For 21 crystals that contain titanium, the volume per atom and density were calculated with r2SCAN in VASP. The values are given below.

| crystal | structure | volume per atom (Å³) | density (g/cm³) |
|---|---|---|---|
| Zr3TiRe8 | P3m1 | 17.0 | 14.706 |
| Ti2NiIr | Heusler | 14.2 | 10.124 |
| TiTaNbN3 | C2/m | 10.3 | 9.745 |
| HfTiW2O8 | Cmmm | 11.4 | 8.800 |
| TiNbAl2Ru4 | P4/mmm | 14.2 | 8.741 |
| TiTa2CrO8 | Imm2 | 11.1 | 7.330 |
| TiVNiGe | Pmn2_1 | 13.7 | 6.986 |
| TiNbN2 | P2/m | 10.3 | 6.825 |
| SrTi2PbO6 | P4/mmm | 12.1 | 6.673 |
| TiPbSe3 | cubic perovskite | 24.9 | 6.553 |
| KLaHfTiO6 | F-43m | 12.8 | 6.498 |
| TiNbC2 | Fd-3m | 10.7 | 6.380 |
| BaLaTiAlO6 | F-43m | 11.8 | 6.283 |
| CdTiO3 | Pnma | 11.1 | 6.255 |
| Ti3Sb | P6_3/mmc | 17.6 | 6.246 |
| TiGaN2 | P4/mmm | 9.7 | 6.228 |
| BaTiTe3 | P3m1 | 34.0 | 5.540 |
| TiNb2SiC4 | P3m1 | 12.9 | 4.972 |
| Mg2Ti3GaO8 | R-3m | 10.9 | 4.262 |
| ZrTi2GeO8 | Pm | 17.2 | 3.122 |
| Ti3SiO8 | Pm | 15.2 | 2.736 |

No tendency linking the density to the volume per atom can be made out from these values. The mean atomic mass in u, divided by the volume per atom in Å³ and multiplied by 1.6605, gives the density in g/cm³. Mean volume per atom: 10.1 Å³ for the 3 crystals that contain nitrogen, 15.2 Å³ for all others. It is not shown by these calculations that all of the crystals can be made. Some exist only on paper.